**Computed lattice parameter a and minimum direct gap of crystals of space group R3c**

Listed are 6 crystals of space group R3c with their lattice parameter a and minimum direct gap, as calculated in SIESTA 5.4.2 with vdW-DF-C09. The mean atomic mass was not calculated but followed from the formula.

| crystal | a (Å) | minimum direct gap (eV) | mean atomic mass (u) |
|---|---|---|---|
| ScAlO3 | 5.09 | 4.9 | 24 |
| ScGaO3 | 5.20 | 3.7 | 33 |
| LaBiO3 | 6.25 | 3.2 | 79 |
| AlBiO3 | 5.38 | 2.7 | 57 |
| ScBiO3 | 5.73 | 2.9 | 60 |
| BiFeO3 | 5.57 | 0.7 | 63 |

In most pairs of crystals, the one with the higher mean atomic mass also had the larger lattice parameter a. Against this tendency, BiFeO3 had a higher mean atomic mass than ScBiO3 (63 u and 60 u) but a smaller lattice parameter a (5.57 Å and 5.73 Å).